# Table of Fermi velocity and longitudinal speed of sound for crystals of the CsCl type

I calculated Fermi velocity and longitudinal speed of sound for 8 crystals of the CsCl type with revPBE, using SIESTA 5.4.2. The results are collected in the table below.

| crystal | mean Fermi velocity (×10⁵ m/s) | longitudinal speed of sound (km/s) |
|---|---|---|
| YZn | 3.05 | 4.470 |
| TaNb | 5.21 | 4.509 |
| LiHg | 12.20 | 2.797 |
| FeMo | 4.16 | 5.766 |
| MoSb | 4.56 | 5.182 |
| HfRu | 6.69 | 4.932 |
| LaHg | 3.40 | 2.860 |
| AlRu | 5.34 | 6.587 |

I see no clear relation between the longitudinal speed of sound and the Fermi velocity in this table. The largest value of Fermi velocity in this set, 12.20 ×10⁵ m/s, is that of LiHg. The smallest, 3.05 ×10⁵ m/s, is that of YZn.